Exercise: change in volume per atom and distance to the site's neighbours for a set of point defects in crystals that contain tin

For this exercise, the change in volume per atom and distance to the site's neighbours of 11 point defects in crystals that contain tin were calculated with r2SCAN, using the unnamed code, and collected in the table below.

| crystal | crystal structure | defect | change in volume (%) | mean distance to neighbours (Å) |
|---|---|---|---|---|
| Ge3Sn | P-3m1 | Sb-doped, cell of 32 atoms | 1.91 | 2.7588 |
| Sn | I4/mmm | 6.25% Pb | 1.68 | 3.3927 |
| Cu2ZnSnSe4 | I-42m | Co-doped, cell of 32 atoms | 0.72 | 2.4091 |
| V3Sn | Pm-3n | 4.17% Mo | 0.36 | 2.8782 |
| SiSn | Ama2 | As-doped, cell of 32 atoms | 0.30 | 2.5134 |
| Ge2SnTe2Se | Cm | Au-doped, cell of 24 atoms | 0.29 | 3.0409 |
| BeSnAs2 | I-42d | 10% In | -0.15 | 2.6210 |
| MgSnAsP | I2_12_12_1 | S-doped, cell of 32 atoms | -0.22 | 2.5906 |
| SnO2 | rutile | 6.25% Pd | -0.71 | 2.0139 |
| SnS2 | Fd-3m | Ge-doped, cell of 48 atoms | -1.04 | 2.4442 |
| SnTe | rock salt | Ga-doped, cell of 32 atoms | -1.77 | 3.1543 |

At one end of the range stood Sb-doped Ge3Sn, with a change in volume per atom of 1.91 %, the largest change in volume per atom in the table. At the other end stood Ga-doped SnTe, with -1.77 %. Knowing the distance to the site's neighbours of a crystal in this set did not tell us much about its change in volume per atom. For Co-doped Cu2ZnSnSe4 and Ge-doped SnS2, the distance to the site's neighbours hardly differed (2.4091 Å against 2.4442 Å), yet the change in volume per atom was 0.72 % for the first and -1.04 % for the second.